### Computed values for point defects in crystals that contain phosphorus: gap between filled and empty levels and maximum atomic spin moment

The table covers 10 point defects in crystals that contain phosphorus. Its columns give the gap between filled and empty levels and maximum atomic spin moment, as calculated with PBE in SIESTA.

```
crystal  crystal structure                                     defect  gap between filled and empty levels (eV)  max. spin moment of an atom (μB)
SnP2O7                 P-1                  N-doped, cell of 40 atoms                                      1.04                             0.722
BPS4                   I-4                 Ge-doped, cell of 30 atoms                                      0.17                             0.165
In3AsP2              I-4m2           P interstitial, cell of 31 atoms                                      0.04                             0.325
RuP2                  Pnnm                                     25% Co                                      0.00                             0.582
B4SbP3               P-43m                P vacancy, cell of 31 atoms                                      0.00                             0.169
In2AsP               P-4m2          As interstitial, cell of 33 atoms                                      0.00                             0.308
Ga2AsP                 R3m          As interstitial, cell of 29 atoms                                      0.00                             0.385
In2PN                P-4m2                P vacancy, cell of 31 atoms                                      0.00                             0.070
AlB4P5                  Cm  P vacancy (site 4 of 5), cell of 29 atoms                                      0.00                             0.352
Li2PNO6                R32                                   12.5% Pt                                      0.00                             0.810
```

In this table, the gap between filled and empty levels and the maximum atomic spin moment show no clear relation. The maximum atomic spin moment of Li2PNO6 with 12.5% Pt is 0.810 μB. This is the largest value in the table. The maximum atomic spin moment of the P vacancy in In2PN is the smallest, at 0.070 μB. Averaged over the 3 crystals that contain boron, the maximum atomic spin moment is 0.229 μB. Averaged over the others, it is 0.457 μB.